Calculations with PBE in GPAW 26.7.0 give the band gap and formation energy of the 12 crystals that contain sodium listed in the table below. One column stands apart: the mean atomic mass is fixed by the formula and is not a result of the calculations.

```
crystal               band gap (eV)  formation energy (eV/atom)  mean atomic mass (u)
NaSi (rock salt)              0.000                        0.92                 25.54
Na2Bi2SeS3 (Imm2)             0.750                       −0.72                 79.89
Na2NiO2 (Immm)                0.602                       −1.18                 27.33
Na2Te (antifluorite)          2.056                       −0.94                 57.86
Na2Hg (I4/mcm)                0.000                       −0.19                 82.19
Na4NCl (P-6m2)                0.000                       −0.24                 23.57
Na4BrN (P-6m2)                0.000                       −0.14                 30.98
Na2OsSe4 (P-62m)              0.000                       −0.34                 78.87
Na3LiBrCl3 (Ima2)             4.325                       −1.75                 32.77
NaGaCuS3 (Imm2)               0.000                       −0.31                 42.07
Na2AuAs (Cmcm)                0.384                       −0.50                 79.47
NaBiSe2 (Imma)                0.000                       −0.67                 97.48
```

The band gap tends to run against the formation energy. Crystals whose formation energy is higher mostly show a smaller band gap, though not in every case. Exceptions exist, and Na2Bi2SeS3 and Na2NiO2 provide one. Although Na2Bi2SeS3 has the higher formation energy of the two, −0.72 eV/atom against −1.18 eV/atom, its band gap of 0.750 eV is larger than that of Na2NiO2, 0.602 eV. Of all the crystals in the table, NaSi has the highest formation energy, 0.92 eV/atom, and Na3LiBrCl3 the lowest, −1.75 eV/atom.